Calculated values for crystals of space group R3m: formation energy and density of states near the Fermi level

Here we turn to 7 crystals of space group R3m. Their formation energy and density of states near the Fermi level, as listed in the table, come from calculations with PBEsol performed in Quantum ESPRESSO.

| crystal | formation energy (eV/atom) | DOS within 0.2 eV of the Fermi level (states/eV per atom) |
|---|---|---|
| Ta2Nb2C3 | −0.615 | 0.33 |
| Fe2Co2Pt | 0.064 | 1.08 |
| Si9C | 0.190 | 0.08 |
| InCuAg2Au | 0.077 | 0.29 |
| ZnGeAsP | −0.129 | 0.08 |
| Al2In2BiAs3 | −0.146 | 0.12 |
| Cu3Sn2IN | 0.254 | 0.36 |

Across these crystals, density of states near the Fermi level and formation energy appear to vary independently of one another. No crystal in the table exceeds Cu3Sn2IN in formation energy (0.254 eV/atom), and none falls below Ta2Nb2C3 (−0.615 eV/atom).

It should be kept in mind that calculations like these cannot tell whether all of the crystals can be made. Several exist only on paper.